**Maximum zone-centre phonon frequency without LO shift, volume per atom and density of crystals that contain rubidium from calculation**

Using PET-OMAD-S in UPET 0.3.1, we calculated the maximum zone-centre phonon frequency without LO shift, volume per atom and density of 19 crystals that contain rubidium, which the table below summarizes.

| crystal | max. phonon at Γ, no LO shift (cm⁻¹) | volume per atom (Å³) | density (g/cm³) |
|---|---|---|---|
| Rb5NaSe3 (P-62m) | 229.24 | 40.050 | 3.2 |
| RbK3Se2 (P6/mmm) | 170.54 | 39.326 | 2.5 |
| Rb2S (antifluorite) | 145.48 | 37.646 | 3.0 |
| RbHgBr3 (cubic perovskite) | 154.88 | 33.449 | 5.2 |
| RbCd2AsS (I-4m2) | 314.63 | 31.324 | 4.4 |
| RbLaS2 (R-3m) | 201.95 | 29.733 | 4.0 |
| Rb2TeCl6 (Fm-3m) | 285.65 | 29.618 | 3.2 |
| Rb2Mg5Sn3 (I4/mmm) | 260.85 | 29.561 | 3.6 |
| RbLuSe2 (R-3m) | 166.01 | 28.710 | 6.0 |
| RbIn3Se2 (P6/mmm) | 136.91 | 28.677 | 5.7 |
| RbInSe2 (R-3m) | 183.57 | 28.222 | 5.3 |
| RbAu3Se2 (P-3m1) | 247.73 | 27.938 | 8.3 |
| Rb2Zr2Au2PN3 (Fmm2) | 749.16 | 24.939 | 5.5 |
| Rb2Hf2Au2PN3 (Fmm2) | 784.85 | 24.626 | 6.7 |
| RbN2 (I4/mmm) | 1927.76 | 21.747 | 2.9 |
| Rb3VO8 (I-42m) | 936.14 | 15.715 | 3.8 |
| Rb2NaRhF6 (Fm-3m) | 536.78 | 15.278 | 4.5 |
| Rb2NbBiO6 (Fm-3m) | 766.97 | 13.998 | 6.7 |
| RbW2O6 (Fm-3m) | 912.42 | 13.027 | 7.8 |

Values of the volume per atom lie between 13.027 Å³, for RbW2O6, and 40.050 Å³, for Rb5NaSe3. Where the volume per atom is larger, the maximum zone-centre phonon frequency without LO shift is usually lower.

Rb5NaSe3 departs from this trend. Its volume per atom is larger than that of RbIn3Se2 (40.050 Å³ against 28.677 Å³), yet its maximum zone-centre phonon frequency without LO shift is higher (229.24 cm⁻¹ against 136.91 cm⁻¹). The comparison of RbCd2AsS with RbInSe2 gives another counterexample. Of the two, RbCd2AsS has the larger volume per atom, 31.324 Å³ against 28.222 Å³. Its maximum zone-centre phonon frequency without LO shift, however, is higher than that of RbInSe2, 314.63 cm⁻¹ against 183.57 cm⁻¹. Separating the 3 crystals that contain oxygen from the rest gives a mean volume per atom of 14.247 Å³ for this group and 29.428 Å³ for the remainder.